# Table of density of states near the Fermi level and volume per atom for crystals that contain oxygen

This entry gives density of states near the Fermi level and volume per atom for 9 crystals that contain oxygen. The values come from r2SCAN+rVV10 calculations in VASP 6.6.1.

| crystal | structure | DOS within 0.2 eV of the Fermi level (states/eV per atom) | volume per atom (Å³) |
|---|---|---|---|
| PtTeO | P3m1 | 0.077 | 16.46 |
| MgCdCu2O4 | P4mm | 0.229 | 12.67 |
| IrO2 | rutile | 0.478 | 10.69 |
| CuO2 | Fmmm | 0.555 | 11.92 |
| CuO | P4/nmm | 0.447 | 11.37 |
| ZnCuO2 | P4mm | 0.209 | 11.37 |
| LiInO | P4/mmm | 0.123 | 13.15 |
| CdCuO2 | P4/nmm | 0.261 | 12.46 |
| TiTaO4 | R-3m | 0.700 | 9.92 |

The density of states near the Fermi level mostly runs against the volume per atom. A larger volume per atom tends to mean a lower density of states near the Fermi level. Compare CdCuO2 with ZnCuO2. CdCuO2 has the larger volume per atom (12.46 Å³ against 11.37 Å³), but its density of states near the Fermi level is higher (0.261 states/eV per atom against 0.209 states/eV per atom). For volume per atom, the top value is 16.46 Å³, for PtTeO. The bottom value is 9.92 Å³, for TiTaO4.